Computed densities of states near the Fermi level: crystals that contain oxygen

This table holds calculated densities of states near the Fermi level of 8 crystals that contain oxygen. Method: r2SCAN, program: VASP 6.6.1. Atomic positions and cells were first relaxed with PBE. Mean atomic masses come from the formulas, not from the calculations.

| crystal | structure | mean atomic mass (u) | DOS within 0.2 eV of the Fermi level (states/eV per atom) |
|---|---|---|---|
| HfIn2CdO6 | P-6m2 | 61.65 | 0.10 |
| WSiO4 | F-43m | 45.99 | 0.91 |
| MgCdW2O6 | R3 | 60.04 | 0.55 |
| HfNb2O6 | C222 | 51.14 | 0.59 |
| LuYTi2O6 | P4/mmm | 45.56 | 0.39 |
| Sr2TaBiO6 | P4/mmm | 66.12 | 0.09 |
| TiAg2PbO4 | I-4m2 | 66.85 | 0.23 |
| ZrHfS3O | Amm2 | 63.65 | 0.03 |

The mean atomic mass and the density of states near the Fermi level tend to move in opposite directions: a higher mean atomic mass mostly comes with a lower density of states near the Fermi level. The trend fails for HfNb2O6 against LuYTi2O6. Mean atomic mass: 51.14 u and 45.56 u. Density of states near the Fermi level: 0.59 states/eV per atom and 0.39 states/eV per atom. So HfNb2O6 has the higher mean atomic mass, yet its density of states near the Fermi level is higher. A further exception: TiAg2PbO4 has a higher mean atomic mass than ZrHfS3O, 66.85 u against 63.65 u, but its density of states near the Fermi level is higher, 0.23 states/eV per atom against 0.03 states/eV per atom. For WSiO4 and LuYTi2O6 the mean atomic mass is close, 45.99 u and 45.56 u, while the density of states near the Fermi level is clearly apart, 0.91 states/eV per atom and 0.39 states/eV per atom. WSiO4 has the highest density of states near the Fermi level in the table, 0.91 states/eV per atom, and ZrHfS3O the lowest, 0.03 states/eV per atom. Not every crystal here is known to be makeable. Calculations of this kind cannot settle that, and some of these crystals exist only on paper.